Selected films with (110) faces: calculated electron affinity and band gap

Values of electron affinity and band gap are given for 14 films with (110) faces. They were obtained from r2SCAN+rVV10 calculations run in VASP. The atomic positions and cell shapes come from an earlier relaxation with r2SCAN.

```
crystal	crystal structure	film	electron affinity (eV)	band gap (eV)
ZrSiO4(110)	I4_1/amd	9.4 Å	3.4	4.71
Mg2SeS(110)	P4/mmm	5.3 Å	2.5	3.43
ZnS(110)	zinc blende	3.8 Å	3.0	3.30
BN(110)	zinc blende	11.5 Å	3.9	3.06
CdSe(110)	zinc blende	4.3 Å	3.8	2.24
GeO2(110)	rutile	15.6 Å	6.0	2.14
Ga3AsN2(110)	Cmc2_1	10.3 Å	4.2	1.51
PbSe(110)	rock salt	8.8 Å	3.5	1.36
MgSiAs2(110)	I-42d	8.4 Å	4.3	1.09
SiGe(110)	zinc blende	21.8 Å, H-capped	3.6	0.93
HgSe(110)	zinc blende	8.7 Å	4.7	0.81
BeSnAs2(110)	I-42d	7.9 Å	4.5	0.69
BP(110)	zinc blende	14.4 Å	5.1	0.60
PbTe(110)	rock salt	11.4 Å	4.2	0.49
```

The table shows a broad inverse relation between electron affinity and band gap: a larger electron affinity usually accompanies a smaller band gap. Counter to this, GeO2(110) combines a larger electron affinity than PbTe(110) (6.0 eV against 4.2 eV) with a larger band gap (2.14 eV against 0.49 eV). The electron affinity ranges from 2.5 eV for Mg2SeS(110) to 6.0 eV for GeO2(110).